### Data on formation energies for crystals that contain tantalum

Calculations with PBE in SIESTA give the formation energies of 17 crystals that contain tantalum, collected in the table. Mean atomic masses follow from the composition and are not outputs of the calculations.

```
crystal,structure,formation energy (eV/atom),mean atomic mass (u)
TaVSe5,I4mm,-0.2201,89.54
TiTaNbNi9,P4mm,-0.2758,70.83
Ta10Si3Ge3,Fmm2,-0.4305,131.98
Hf6TaB7,C2/m,-0.5158,94.83
ZrTa2Si6,C222,-0.5269,69.07
TaNb3C2N2,Pmm2,-0.9578,63.96
TaNbP2,Cm,-0.9974,83.95
ZrTa2N3,C2/m,-1.3690,82.52
K2TaSbO6,P4/mmm,-2.0533,47.69
Ta2AsPO10,C2,-2.1998,44.84
Na4Ta3SbO12,P-1,-2.3903,47.43
ScTaPb2O6,Amm2,-2.4967,73.63
Na2TaNbO6,R3m,-2.6354,41.58
TaNbAl2O8,I-4,-2.8339,37.98
Y2TaBiO7,Imma,-2.8556,61.79
TaNbO4F2,Pmma,-2.8630,46.98
Ti3TaO8,C222,-3.0200,37.71
```

In most cases, the formation energy is higher where the mean atomic mass is higher. Compared with Ta2AsPO10, Y2TaBiO7 has a higher mean atomic mass, 61.79 u against 44.84 u, and nevertheless a lower formation energy, -2.8556 eV/atom against -2.1998 eV/atom. Likewise, TaNbP2 combines a higher mean atomic mass than TiTaNbNi9 (83.95 u vs. 70.83 u) with a lower formation energy (-0.9974 eV/atom vs. -0.2758 eV/atom).